**Comparing band gap and ionisation energy across films with (11-20) faces**

Here we have calculated the band gap and ionisation energy for 8 films with (11-20) faces, using PW91 as the method and SIESTA as the program, and collected the results in a table. The geometry of each crystal was taken from a previous relaxation, which used PBEsol as its method.

| crystal | crystal structure | film | band gap (eV) | ionisation energy (eV) |
|---|---|---|---|---|
| Si(11-20) | P6_3/mmc | 3.8 Å, H-capped | 3.1 | 5.70 |
| KNaI2(11-20) | R-3m | 4.7 Å | 4.0 | 5.38 |
| Cd4HgTe5(11-20) | R3m | 4.6 Å | 2.1 | 5.23 |
| CdGeN2(11-20) | P3m1 | 4.9 Å | 0.3 | 5.22 |
| In2SbP(11-20) | P3m1 | 4.4 Å | 1.6 | 5.15 |
| Ga2AsN(11-20) | P3m1 | 5.4 Å | 0.6 | 5.01 |
| B2PN(11-20) | R3m | 7.2 Å | 0.2 | 4.94 |
| ZnSnSbAs(11-20) | R3m | 4.3 Å | 0.7 | 4.86 |

There is a clear trend between the band gap and the ionisation energy. On the whole, the crystals with a larger band gap also show a higher ionisation energy. We should not expect the rule to hold for every pair. For ZnSnSbAs(11-20) and CdGeN2(11-20), the band gap values are 0.7 eV and 0.3 eV, so ZnSnSbAs(11-20) has the larger one, but the ionisation energy values are 4.86 eV and 5.22 eV, and the ionisation energy of ZnSnSbAs(11-20) is lower. If we sort the table by ionisation energy, Si(11-20) comes out on top with 5.70 eV, and ZnSnSbAs(11-20) sits at the bottom with 4.86 eV.